The table below lists the density of states near the Fermi level and work function of 12 films that contain ruthenium, calculated with PBEsol in SIESTA 5.4.2. The structures were not relaxed with the method used for these calculations. They come from an earlier relaxation with PBE.

\begin{tabular}{lrrrr}
\hline
crystal & crystal structure & film & DOS within 0.2 eV of the Fermi level (states/eV per atom) & work function (eV) \\
\hline
CoNiRu(11-20) & P3m1 & 5.2 Å & 1.72 & 4.293 \\
FeCoRu(001) & – & 12 Å, Ru at the surface & 1.43 & 5.310 \\
Fe2Ru(100) & Fmmm & 5.7 Å & 1.17 & 3.906 \\
Fe2Ni2Ru(0001) & – & 8 Å, Ru at the surface & 1.11 & 3.680 \\
Al2CoPtRu2(110) & P4mm & 8.2 Å & 1.02 & 4.754 \\
NbAlRu2(110) & P4/mmm & 4.4 Å & 0.98 & 4.436 \\
TiRu(110) & CsCl type & 6.5 Å & 0.76 & 4.328 \\
TiNbRu2(110) & P4/mmm & 8.7 Å & 0.74 & 4.222 \\
BaRu2As2(101) & I4/mmm & 11.9 Å & 0.67 & 3.938 \\
Ru2AsP(010) & Pmc2\_1 & 13.0 Å & 0.52 & 4.054 \\
Na2CoRuO4(010) & C2/m & 7.6 Å & 0.50 & 3.183 \\
Al5NiPt2Ru2(110) & P4mm & 8.7 Å & 0.48 & 4.734 \\
\hline
\end{tabular}

At the two ends of the density of states near the Fermi level range stand CoNiRu(11-20), at the top with 1.72 states/eV per atom, and Al5NiPt2Ru2(110), at the bottom with 0.48 states/eV per atom. We see no consistent pattern linking density of states near the Fermi level to work function among these crystals. Mean density of states near the Fermi level: 1.24 states/eV per atom for the 3 crystals that contain iron, 0.82 states/eV per atom for all others.